### Computed volume per atom and density for crystals that contain lithium

We calculated the volume per atom and density of 9 crystals that contain lithium. The method was SevenNet-l3i5+D3(BJ). The calculations ran in SevenNet. Unlike the other values, the mean atomic mass is fixed by the formula.

| crystal | mean atomic mass (u) | volume per atom (Å³) | density (g/cm³) |
|---|---|---|---|
| LiInSe2 (Pna2_1) | 69.9 | 25.826 | 4.496 |
| CaLiGaAs2 (P3m1) | 53.3 | 20.500 | 4.319 |
| NaLiBi2O6 (R32) | 54.4 | 12.975 | 6.960 |
| LiZr2AlO6 (Pmm2) | 31.2 | 12.936 | 4.010 |
| LiNbO3 (P4mm) | 29.6 | 12.897 | 3.807 |
| LiScO2 (R-3m) | 21.0 | 12.357 | 2.818 |
| LiErO2 (I4_1/amd) | 51.5 | 12.198 | 7.017 |
| Li2SnF6 (P321) | 27.4 | 11.611 | 3.918 |
| NaLi3C2O6 (P-3m1) | 13.7 | 10.689 | 2.121 |

The density ranges from 2.121 g/cm³ for NaLi3C2O6 to 7.017 g/cm³ for LiErO2. The mean atomic mass and the density tend to rise together. There may be exceptions.

An exception is LiInSe2. Its mean atomic mass of 69.9 u is higher than the 51.5 u of LiErO2. Its density of 4.496 g/cm³ is lower than the 7.017 g/cm³ of LiErO2. The lower density of LiInSe2 comes from the room its atoms take up. Each atom has 25.826 Å³, against 12.198 Å³ in LiErO2. This outweighs the larger mean atomic mass of LiInSe2.